The table lists the change in volume per atom, substitution energy and distance to the site's neighbours of 10 oxygen-doped crystals, calculated with SevenNet-l3i5 in SevenNet 0.13.0.

```
crystal     crystal structure                     defect  change in volume (%)  substitution energy (eV)  mean distance to neighbours (Å)
Zr2AlN               P6_3/mmc  O-doped, cell of 32 atoms                -0.453                     -1.30                             2.30
ZrN                 NiAs type  O-doped, cell of 36 atoms                -0.198                     -1.76                             2.33
TaNbN                    P31m  O-doped, cell of 27 atoms                -0.004                      0.01                             2.22
HfN                 rock salt  O-doped, cell of 54 atoms                 0.079                     -1.16                             2.26
YSc2N3                 I4/mmm  O-doped, cell of 30 atoms                 0.111                     -3.18                             2.37
AlGa5N6                    Cm  O-doped, cell of 36 atoms                 0.625                     -1.30                             2.03
InN               zinc blende  O-doped, cell of 32 atoms                 0.633                     -2.74                             2.28
Y3Sc2Al2N7                R3m  O-doped, cell of 42 atoms                 0.732                     -2.88                             2.34
Ga3AlN4                  P3m1  O-doped, cell of 32 atoms                 0.910                     -1.15                             2.04
AlIn2N3                  P3m1  O-doped, cell of 36 atoms                 1.051                     -2.05                             2.20
```

The largest distance to the site's neighbours in the set belonged to O-doped YSc2N3, at 2.37 Å, while O-doped AlGa5N6 had the smallest distance to the site's neighbours, at 2.03 Å. The substitution energy tended to be lower where the distance to the site's neighbours was larger, with some exceptions. For O-doped TaNbN and O-doped AlGa5N6, the relation was reversed: O-doped TaNbN had the larger distance to the site's neighbours (2.22 Å, compared with 2.03 Å), yet its substitution energy (0.01 eV) was higher than that of O-doped AlGa5N6 (-1.30 eV). A further exception was found for O-doped Zr2AlN and O-doped AlIn2N3. Although the distance to the site's neighbours of O-doped Zr2AlN was larger (2.30 Å vs. 2.20 Å), its substitution energy of -1.30 eV was higher than the -2.05 eV of O-doped AlIn2N3. The 5 crystals that contain aluminium had a mean distance to the site's neighbours of 2.18 Å, compared with 2.29 Å for the remainder. All defects were neutral, and their energies refer to atoms exchanged with the pure elements.